The following table covers 10 crystals that contain caesium. It shows their calculated band gap on the k-point mesh and maximum atomic spin moment, obtained with PBE+U in VASP. Gaps under 0.1 eV are given as zero.

| crystal | structure | gap on the k-point mesh (eV) | max. spin moment of an atom (μB) |
|---|---|---|---|
| Cs2CrAg3O4 | Ibam | 0.00 | 2.03 |
| CsNiGeO4 | P6_3 | 1.83 | 2.11 |
| CsMnF5 | Pmc2_1 | 2.30 | 2.96 |
| CsTa2CrO7 | Pmc2_1 | 2.17 | 3.02 |
| CsCoSn3O8 | Cm | 0.97 | 3.10 |
| Cs5RbFe2O5 | Cm | 1.70 | 3.66 |
| CsMnOF3 | Pbam | 0.00 | 3.80 |
| CsFe2P6O18 | Cm | 0.00 | 4.13 |
| CsZrFeO4 | Imm2 | 3.60 | 4.19 |
| CsGd2CuS4 | Cmcm | 1.08 | 6.86 |

Put the band gap on the k-point mesh column next to the maximum atomic spin moment column and no pattern appears. In this set there is no clear link between them.